Calculated median optical transition energy, refractive index at 589 nm and onset of strong absorption of crystals of four elements

We calculated the median optical transition energy, refractive index at 589 nm and onset of strong absorption of 7 crystals of four elements with r2SCAN (shifted to the DD-r2SCANH gap), using VASP. The values are collected below.

```
crystal    median optical transition energy (eV)  refractive index at 589 nm  onset of absorption above 10 per μm (eV)
Ca2ZrTiO6                                    9.2                         2.1                                      5.19
Sr2ZrTiO6                                    9.6                         2.1                                      5.04
Ba2ZrTiO6                                    9.7                         2.2                                      4.75
SrCaTi2O6                                    8.3                         2.3                                      4.38
HfSnPb2O6                                    7.8                         2.3                                      4.81
ZrSnPb2O6                                    7.6                         2.3                                      4.74
ZrTiPb2O6                                    7.2                         2.5                                      4.25
```

Of all entries, Ca2ZrTiO6 reaches the highest onset of strong absorption with 5.19 eV, while ZrTiPb2O6 stays at 4.25 eV, the lowest value listed. Sorting by onset of strong absorption roughly reverses the order by refractive index at 589 nm: a higher onset of strong absorption mostly goes with a lower refractive index at 589 nm. HfSnPb2O6 and Ba2ZrTiO6 break the pattern. HfSnPb2O6 has the higher onset of strong absorption, 4.81 eV to 4.75 eV, but its refractive index at 589 nm is higher, 2.3 to 2.2. Going down the group, the onset of strong absorption falls at each step: Ca2ZrTiO6 5.19 eV, Sr2ZrTiO6 5.04 eV, Ba2ZrTiO6 4.75 eV.